Calculations with PBE in VASP give the minimum direct gap, electronic permittivity, birefringence and static permittivity of the 10 crystals that contain hydrogen shown in the table.

```json
[
  {"crystal": "NaLiSiH6 (F-43m)", "minimum direct gap (eV)": 1.9, "electronic relative permittivity": 3.4, "birefringence, extraordinary less ordinary index": 0.00, "static relative permittivity": 9.2},
  {"crystal": "KHF2 (I4/mcm)", "minimum direct gap (eV)": 7.0, "electronic relative permittivity": 1.9, "birefringence, extraordinary less ordinary index": -0.03, "static relative permittivity": 6.5},
  {"crystal": "BaHCl (P4/nmm)", "minimum direct gap (eV)": 3.5, "electronic relative permittivity": 3.6, "birefringence, extraordinary less ordinary index": -0.02, "static relative permittivity": 9.7},
  {"crystal": "SrHCl (P4/nmm)", "minimum direct gap (eV)": 4.0, "electronic relative permittivity": 3.5, "birefringence, extraordinary less ordinary index": -0.01, "static relative permittivity": 9.7},
  {"crystal": "LiH (rock salt)", "minimum direct gap (eV)": 3.0, "electronic relative permittivity": 4.4, "birefringence, extraordinary less ordinary index": 0.00, "static relative permittivity": 14.9},
  {"crystal": "KH (rock salt)", "minimum direct gap (eV)": 3.4, "electronic relative permittivity": 2.7, "birefringence, extraordinary less ordinary index": 0.00, "static relative permittivity": 8.3},
  {"crystal": "RbNaHI (P4mm)", "minimum direct gap (eV)": 3.6, "electronic relative permittivity": 2.8, "birefringence, extraordinary less ordinary index": -0.05, "static relative permittivity": 8.3},
  {"crystal": "KBH4 (F-43m)", "minimum direct gap (eV)": 6.4, "electronic relative permittivity": 2.3, "birefringence, extraordinary less ordinary index": 0.00, "static relative permittivity": 5.3},
  {"crystal": "CdHSCl (P6_3mc)", "minimum direct gap (eV)": 2.5, "electronic relative permittivity": 3.7, "birefringence, extraordinary less ordinary index": -0.27, "static relative permittivity": 11.5},
  {"crystal": "Sr2H3I (P-3m1)", "minimum direct gap (eV)": 2.7, "electronic relative permittivity": 4.5, "birefringence, extraordinary less ordinary index": -0.05, "static relative permittivity": 12.6}
]
```

The minimum direct gap and the electronic permittivity tend to run in opposite directions: where the minimum direct gap is larger, the electronic permittivity is usually lower. The trend does not hold for every pair. SrHCl has the larger minimum direct gap (4.0 eV against 3.4 eV), yet its electronic permittivity is higher than that of KH (3.5 against 2.7). The tendency fails for LiH and NaLiSiH6 too. Although the minimum direct gap of LiH, 3.0 eV, is larger than that of NaLiSiH6, 1.9 eV, the electronic permittivity of LiH, 4.4, is higher than that of NaLiSiH6, 3.4. At one end of the minimum direct gap range stands KHF2 with 7.0 eV. At the other end stands NaLiSiH6 with 1.9 eV. For the 3 entries that contain potassium, the minimum direct gap averages 5.6 eV. For all other entries it averages 3.0 eV.